We calculated the minimum direct gaps of 8 crystals with the zinc-blende structure. The method was PBEsol+SOC. The program was Elk 10.4.9. The results are collected in the table below. The structures used here were not relaxed with the same method. They were relaxed beforehand with PBEsol. The mean atomic mass is not a calculated result. It follows directly from the chemical formula.

```
crystal  minimum direct gap (eV)  mean atomic mass (u)
CdTe                         0.4                   120
LaAs                         1.3                   107
CdSe                         0.4                    96
BeTe                         3.3                    68
BeSe                         4.1                    44
BAs                          3.0                    43
BeS                          5.5                    21
BeO                          7.4                    13
```

Follow the minimum direct gap along BeO 7.4 eV, BeS 5.5 eV, BeSe 4.1 eV, BeTe 3.3 eV. It decreases each time the changing element moves one row down its group. The mean atomic mass and the minimum direct gap tend to move in opposite directions. Where the mean atomic mass is higher, the minimum direct gap is usually smaller. A few crystals may not follow this. The trend has exceptions, and LaAs and CdSe are one example. LaAs has a higher mean atomic mass than CdSe (107 u versus 96 u). Still, the minimum direct gap of LaAs is larger (1.3 eV versus 0.4 eV). Now split the table into two groups. 4 crystals contain beryllium. Their mean minimum direct gap is 5.1 eV. The remaining crystals have a mean minimum direct gap of 1.3 eV.